## Band gap, effective electron mass and effective hole mass in crystals that contain lithium

The following table contains the band gap, effective electron mass and effective hole mass of 9 crystals that contain lithium. None of the values are measured. They were obtained from calculations with mBJ in VASP 6.6.1. Before these calculations, the structures had been relaxed with r2SCAN.

```
crystal      structure  band gap (eV)  electron mass (mₑ)  hole mass (mₑ)
Cs2LiLuCl6        R-3m            6.8               1.605             2.4
Cs2LiInCl6        R-3m            4.8               1.171             2.2
LiTaO3            R-3c            4.6               0.786             2.2
LiAl3As2Se2      P-4m2            2.7               0.413             0.6
NaLiY2S4            Cm            2.6               0.612             0.8
NaLiY2Se4           Cm            2.1               0.544             0.6
LiBC          P6_3/mmc            1.7               0.250             0.9
LiAg7O4           R-3m            0.9               0.832             0.7
LiAuTe4           P2/c            0.5               0.234             0.5
```

Of all the entries, LiAuTe4 shows the smallest effective electron mass and Cs2LiLuCl6 the largest, with values of 0.234 mₑ and 1.605 mₑ respectively. The effective electron mass and the effective hole mass tend to rise together: most crystals with a larger effective electron mass also have a larger effective hole mass. Not every pair follows this rule. With 0.544 mₑ against 0.250 mₑ, NaLiY2Se4 has a larger effective electron mass than LiBC, but its effective hole mass is smaller: 0.6 mₑ compared with 0.9 mₑ. It should be kept in mind that such calculations do not establish whether each of these crystals can be synthesized. Some are known only as theoretical structures.